Crystals of the CdI2 type: density, volume per atom and lattice parameter c

The data set covers 10 crystals of the CdI2 type. Their density, volume per atom and lattice parameter c are computed values, from PET-MAD-S 1.6 calculations run in UPET. Unlike the other columns, the mean atomic mass comes straight from the composition and involves no calculation of the crystal.

| crystal | density (g/cm³) | volume per atom (Å³) | c (Å) | mean atomic mass (u) |
|---|---|---|---|---|
| Ag2O | 9.067 | 14.1 | 4.9529 | 77.2 |
| In2F | 6.665 | 20.6 | 6.8817 | 82.9 |
| Ag2F | 8.758 | 14.8 | 5.7146 | 78.2 |
| Rh2Ir | 15.811 | 13.9 | 6.6145 | 132.7 |
| CoSi2 | 5.379 | 11.8 | 5.3580 | 38.4 |
| PdTe2 | 7.908 | 25.3 | 5.2531 | 120.5 |
| Ag2H | 9.555 | 12.6 | 4.8873 | 72.2 |
| Hg2F | 12.257 | 19.0 | 6.9501 | 140.1 |
| Li2F | 1.557 | 11.7 | 4.9859 | 11.0 |
| Ti2O | 5.092 | 12.1 | 4.8395 | 37.2 |

On the whole, lattice parameter c and mean atomic mass rise together: where the lattice parameter c is larger, the mean atomic mass tends to be higher as well. One counter-example is Ag2F, whose lattice parameter c of 5.7146 Å is larger than the 5.2531 Å of PdTe2. Even so, its mean atomic mass is lower, at 78.2 u compared with 120.5 u. A further case is CoSi2, whose lattice parameter c (5.3580 Å) is larger than that of Ag2O (4.9529 Å) but whose mean atomic mass (38.4 u) is lower than that of Ag2O (77.2 u). The mean lattice parameter c is 6.1331 Å for the 4 crystals that contain fluorine and 5.3175 Å for those that do not. The largest lattice parameter c in the table belongs to Hg2F (6.9501 Å), and the smallest to Ti2O (4.8395 Å).